# Band gap, extinction coefficient at 589 nm, refractive index at 193 nm and refractive index at 589 nm of crystals of space group C2

For 6 crystals of space group C2, the band gap, extinction coefficient at 589 nm, refractive index at 193 nm and refractive index at 589 nm were calculated with PBEsol. The calculations were done in VASP. The table shows the results.

```
crystal        band gap (eV)  extinction coefficient at 589 nm  refractive index at 193 nm  refractive index at 589 nm
Cu4AuSn                  0.0                              3.88                        1.34                       1.666
Mg3BeGe4P8               1.0                              0.54                        1.52                       4.077
Mg2Ag4GeSnSe8            0.3                              0.91                        1.89                       2.466
CuAsN2                   0.0                              1.05                        2.05                       2.973
CaAgAuSiS4               0.5                              0.09                        2.06                       3.222
Lu2NbVO8                 2.6                              0.00                        2.35                       2.602
```

Most crystals with a larger band gap show a lower extinction coefficient at 589 nm. This does not have to hold for every pair. One exception can be seen when Mg3BeGe4P8 is compared with CaAgAuSiS4. Mg3BeGe4P8 has the larger band gap, 1.0 eV against 0.5 eV. But its extinction coefficient at 589 nm is higher, 0.54 against 0.09.